### Table of band gaps for crystals that contain cadmium

mBJ calculations in VASP supplied the band gaps of the 9 crystals that contain cadmium in the following table. Structural relaxation preceded these calculations and was done with r2SCAN. The mean atomic mass is not a calculated result. It follows directly from the chemical formula.

| crystal | structure | band gap (eV) | mean atomic mass (u) |
|---|---|---|---|
| CdHg3Se4 | P-43m | 0.5 | 128.8 |
| CdAg2SnSe4 | I-42m | 0.7 | 95.3 |
| CdPbTe2 | P3m1 | 1.5 | 143.7 |
| Cd4Te2SeS | Pmm2 | 1.6 | 102.0 |
| CdPbS2 | P3m1 | 2.2 | 95.9 |
| Cd4SeS3 | Pm | 2.3 | 78.1 |
| MgZnCd2Se4 | P1 | 2.4 | 78.8 |
| ScInCd2O5 | P6_3/mmc | 2.6 | 51.6 |
| Zn4CdSeS4 | Cm | 3.1 | 58.1 |

Sorting the table by mean atomic mass shows the band gap decreasing for the most part. The tendency fails for Cd4Te2SeS relative to CdAg2SnSe4: the mean atomic mass is higher for Cd4Te2SeS (102.0 u, as against 95.3 u), whereas the band gap is larger (1.6 eV, as against 0.7 eV).